## Distance to the site's neighbours, maximum gap near the Fermi level and change in volume per atom across arsenic-doped crystals

The table below lists 9 arsenic-doped crystals with their distance to the site's neighbours, maximum gap near the Fermi level and change in volume per atom, all calculated with PBE in Quantum ESPRESSO 7.5.

| crystal | crystal structure | defect | mean distance to neighbours (Å) | max. gap near the Fermi level (eV) | change in volume (%) |
|---|---|---|---|---|---|
| Na2ScPCO7 | P2_1/m | As-doped, cell of 48 atoms | 1.72 | 3.983 | 1.77 |
| SiC | R-3m | As-doped, cell of 28 atoms | 2.00 | 0.318 | 0.45 |
| AlGa5N6 | P3m1 | As-doped, cell of 36 atoms | 2.30 | 1.155 | 4.36 |
| GeO2 | rutile | As-doped, cell of 24 atoms | 2.49 | 0.629 | 32.35 |
| BaSi2 | Pnma | As-doped, cell of 24 atoms | 2.50 | 0.633 | -0.36 |
| AlIn5P6 | Pm | As-doped, cell of 24 atoms | 2.63 | 0.630 | 0.93 |
| MgSe | rock salt | As-doped, cell of 54 atoms | 2.74 | 1.355 | 0.14 |
| PbS | rock salt | As-doped, cell of 32 atoms | 3.00 | 0.268 | -0.12 |
| SrTe | rock salt | As-doped, cell of 32 atoms | 3.23 | 1.574 | -1.04 |

As-doped SrTe has the largest distance to the site's neighbours of the table, 3.23 Å. At the other end is As-doped Na2ScPCO7, with 1.72 Å. There is a general tendency for the distance to the site's neighbours to be smaller in crystals whose change in volume per atom is larger. Not every pair follows this. Although As-doped GeO2 has a larger change in volume per atom than As-doped Na2ScPCO7 (32.35 % against 1.77 %), its distance to the site's neighbours is larger (2.49 Å against 1.72 Å).